### Effective hole mass, mean nearest-neighbour distance, effective electron mass and band gap of crystals that contain calcium

Using VASP 6.6.1 with PBE, we obtained the effective hole mass, mean nearest-neighbour distance, effective electron mass and band gap of 10 crystals that contain calcium, listed below.

\begin{tabular}{lrrrr}
\hline
crystal & hole mass (mₑ) & mean nearest-neighbour distance (Å) & electron mass (mₑ) & band gap (eV) \\
\hline
Cs4CaSn2PbBr12 (I4/mmm) & 0.18 & 3.171 & 0.2 & 1.364 \\
Ca2PbBr6 (P-3m1) & 0.94 & 3.091 & 0.7 & 3.103 \\
CaSnSe2 (R-3m) & 0.26 & 3.009 & 0.2 & 0.961 \\
Ca2PbCl6 (P-3m1) & 1.33 & 2.909 & 0.9 & 3.988 \\
CaS (rock salt) & 0.51 & 2.858 & 0.4 & 2.382 \\
Ca8Bi3SbO2 (Amm2) & 0.20 & 2.730 & 0.2 & 0.870 \\
Ca2GaCuSe4 (I-42m) & 3.84 & 2.571 & 0.2 & 0.802 \\
KCa4AsO3 (P-6m2) & 2.16 & 2.388 & 0.4 & 1.265 \\
Sr2CaZr2O7 (I4mm) & 1.40 & 2.185 & 0.5 & 3.139 \\
BaCaHf2O6 (P4mm) & 1.77 & 2.177 & 0.6 & 3.440 \\
\hline
\end{tabular}

The mean nearest-neighbour distance ranges from 2.177 Å for BaCaHf2O6 to 3.171 Å for Cs4CaSn2PbBr12. As a general tendency, the mean nearest-neighbour distance is smaller in crystals whose effective hole mass is larger. An exception appears for Ca2PbBr6 and Ca8Bi3SbO2, where Ca2PbBr6 has the larger effective hole mass (0.94 mₑ against 0.20 mₑ) but a larger mean nearest-neighbour distance (3.091 Å against 2.730 Å). Another counterexample comes from Ca2GaCuSe4 and Sr2CaZr2O7. Although Ca2GaCuSe4 shows the larger effective hole mass of the two, at 3.84 mₑ against 1.40 mₑ, its mean nearest-neighbour distance is larger, with 2.571 Å for Ca2GaCuSe4 and 2.185 Å for Sr2CaZr2O7.